# Point defects in crystals that contain oxygen: maximum atomic spin moment and gap between filled and empty levels

Calculations with PBEsol, carried out in VASP, yielded the maximum atomic spin moment and gap between filled and empty levels of the 10 point defects in crystals that contain oxygen shown in the table.

| crystal | crystal structure | defect | max. spin moment of an atom (μB) | gap between filled and empty levels (eV) |
|---|---|---|---|---|
| ZnIn2O4 | spinel | Zn-on-In antisite, cell of 28 atoms | 0.104 | 0.000 |
| ZnSnO3 | R-3 | Bi-doped, cell of 40 atoms | 0.142 | 0.000 |
| AlGaO3 | R3c | Ge-doped, cell of 40 atoms | 0.293 | 0.000 |
| Mg2Zn3CdO6 | R3 | Mg vacancy (site 2 of 2), cell of 23 atoms | 0.325 | 0.000 |
| Li3TaO4 | I-43m | Zn-doped, cell of 32 atoms | 0.362 | 0.077 |
| KLaTi2O6 | P4/mmm | 8.33% N | 0.445 | 0.000 |
| SnSiO4 | Cmmm | 25% N | 0.582 | 0.500 |
| TiNi2O4 | spinel | 12.5% Al | 1.461 | 0.000 |
| LiAuO2 | C2/c | 12.5% Co | 1.566 | 0.186 |
| LiO | P6_3/mmc | Co-doped, cell of 72 atoms | 1.711 | 0.591 |

With 1.711 μB, the maximum atomic spin moment of Co-doped LiO is the largest in the table. That of the Zn-on-In antisite in ZnIn2O4, 0.104 μB, is the smallest. A general tendency is observed for the gap between filled and empty levels and the maximum atomic spin moment to rise together. The tendency is not followed by Zn-doped Li3TaO4 and TiNi2O4 with 12.5% Al. Although the gap between filled and empty levels of Zn-doped Li3TaO4 is larger (0.077 eV against 0.000 eV), its maximum atomic spin moment is smaller than that of TiNi2O4 with 12.5% Al (0.362 μB against 1.461 μB). For the 3 crystals that contain lithium, the mean maximum atomic spin moment amounts to 1.213 μB. For all others it is 0.479 μB.